Comparing crystals of space group P3m1 that contain arsenic by longitudinal speed of sound, Debye temperature and elastic constant C11

For 18 crystals of space group P3m1 that contain arsenic we calculated the longitudinal speed of sound, Debye temperature and elastic constant C11 with PET-OMat-S in UPET, and the results are in the table below.

```
crystal       longitudinal speed of sound (km/s)  elastic Debye temperature (K)  C11 (GPa)
TiInAs2                                     3.63                         144.67       72.5
AlIn5Sb3As3                                 3.67                         208.09       70.9
In6SbAs5                                    3.81                         221.92       81.2
CoRhBiAs                                    3.96                         223.62      150.6
GaIn2As3                                    4.10                         249.94       92.3
Al3BiSbAs                                   4.31                         265.69       89.1
Al4In2BiAs4P                                4.45                         269.56       93.7
AlIn5As3P3                                  4.49                         277.79      100.8
AlFeAsN                                     4.80                         285.66       87.8
Al3Ga3BiAs5                                 4.54                         292.71      100.6
VMnSbAs                                     4.11                         292.98       85.8
Al4Sb3As                                    4.76                         293.88       92.8
Al6Sb3As2P                                  5.19                         327.55      102.8
Al4Ga2SbAs5                                 5.08                         330.80      109.9
SrMg2AsP                                    5.50                         379.98       99.8
Al2AsP                                      6.63                         447.16      139.1
Al3AsP2                                     7.00                         474.07      143.8
Al4AsP3                                     7.16                         486.01      141.9
```

Al4AsP3 comes out with the highest longitudinal speed of sound, at 7.16 km/s, while TiInAs2 has the lowest longitudinal speed of sound, at 3.63 km/s. On the whole, the longitudinal speed of sound and the Debye temperature go up together: a higher longitudinal speed of sound tends to come with a higher Debye temperature. AlIn5As3P3 and VMnSbAs do not follow this. The longitudinal speed of sound of AlIn5As3P3 is higher (4.49 km/s versus 4.11 km/s), but its Debye temperature of 277.79 K is lower than the 292.98 K of VMnSbAs. Looking at the 7 crystals that contain phosphorus, their longitudinal speed of sound averages 5.77 km/s. The other crystals average 4.25 km/s.